### Calculated elastic constant C33, formation energy, band gap and elastic constant C12 of crystals of space group P6_3/mmc

Set: 6 crystals of space group P6_3/mmc. Quantities: elastic constant C33, formation energy, band gap and elastic constant C12. Source: PBEsol calculations in CP2K 2026.2.

```
crystal  C33 (GPa)  formation energy (eV/atom)  band gap (eV)  C12 (GPa)
AlInTe3      95.40                       -0.16           0.00       54.7
AlInSe3     128.80                       -0.54           0.00       66.7
AlInS3      162.29                       -0.81           0.95       82.6
LaNbGe3     186.73                       -0.61           0.00       62.5
Hf2SN2      284.73                       -2.00           0.84      167.4
Ta2PC       446.72                       -0.88           0.00      129.2
```

The elastic constant C12 is highest for Hf2SN2 and lowest for AlInTe3. The two values are 167.4 GPa and 54.7 GPa. In most cases, where the elastic constant C12 is higher, the formation energy is lower. AlInSe3 goes against this. Its elastic constant C12 is higher than that of LaNbGe3 (66.7 GPa against 62.5 GPa). Yet its formation energy is higher (-0.54 eV/atom against -0.61 eV/atom).

Measured band gaps are usually larger than those calculated with PBEsol.